Listed below are 6 crystals that contain hydrogen with their minimum direct gaps, calculated in CP2K 2026.2 at the optB88-vdW level. All calculations start from structures relaxed earlier with HSE06+D3. The mean atomic mass follows from the chemical formula and is not a result of the calculations.

```
crystal           mean atomic mass (u)  minimum direct gap (eV)
PH2SeC8F3 (P-1)                  17.67                     1.66
TeH4CN2 (Pnma)                   21.46                     2.78
H2SeC4N (P2_1/c)                 17.88                     2.81
H4SeCN2 (Pmc2_1)                 15.38                     2.89
H4CSN2 (Pmc2_1)                   9.51                     3.38
H4CN2O (Pnma)                     7.51                     5.28
```

As a tendency, the crystals with the higher mean atomic masses have the smaller minimum direct gaps. The tendency does not hold for TeH4CN2 compared with PH2SeC8F3. Although the mean atomic mass of TeH4CN2 is higher, at 21.46 u against 17.67 u, its minimum direct gap of 2.78 eV is larger than the 1.66 eV of PH2SeC8F3. The minimum direct gap ranges from 1.66 eV for PH2SeC8F3 to 5.28 eV for H4CN2O.